With ABINIT, the net spin moment per atom and density of states near the Fermi level were computed at the PBE level for 19 crystals of three elements, which are collected in the following table. The crystal structures used here had been relaxed beforehand with PBEsol. Unlike the other columns, the mean atomic mass is determined by the composition alone and does not come from the calculations.

| crystal | structure | net moment per atom (μB) | DOS within 0.2 eV of the Fermi level (states/eV per atom) | mean atomic mass (u) |
|---|---|---|---|---|
| YMn2Sb2 | P-3m1 | 0.000 | 0.631 | 88.5 |
| CsVO2 | P4/mmm | 0.634 | 0.875 | 54.0 |
| CaFeO2 | P4/mmm | 0.741 | 0.444 | 32.0 |
| Mn2CoO3 | P-3m1 | 1.904 | 0.733 | 36.1 |
| VNiSi | half-Heusler | 0.289 | 1.318 | 45.9 |
| MnInH3 | R3m | 0.234 | 0.310 | 34.6 |
| VSiC2 | P3m1 | 0.115 | 0.560 | 25.8 |
| Mn2NiO3 | P-3m1 | 1.590 | 1.084 | 36.1 |
| VPtSi | half-Heusler | 0.331 | 0.785 | 91.4 |
| NbRuO4 | Cmmm | 0.051 | 0.665 | 43.0 |
| KVO2 | P4/mmm | 0.500 | 0.584 | 30.5 |
| Co2IN | P3m1 | 0.000 | 1.070 | 64.7 |
| ZnCrTe2 | R-3m | 0.865 | 0.438 | 93.1 |
| HfMnB | P-62m | 0.486 | 0.606 | 81.4 |
| Al2CoRh | P4/mmm | 0.052 | 0.346 | 54.0 |
| Ti3VO6 | Pm | 0.021 | 0.412 | 29.1 |
| CrFeTe2 | P-3m1 | 0.000 | 1.889 | 90.8 |
| Hf2Ru3N5 | I4/mmm | 0.177 | 0.518 | 73.0 |
| VSnS4 | Cmmm | 0.176 | 0.361 | 49.6 |

The average net spin moment per atom differs between the 5 crystals that contain manganese (0.843 μB) and the rest of the table (0.282 μB). From these values, no systematic dependence of the net spin moment per atom on the mean atomic mass can be identified.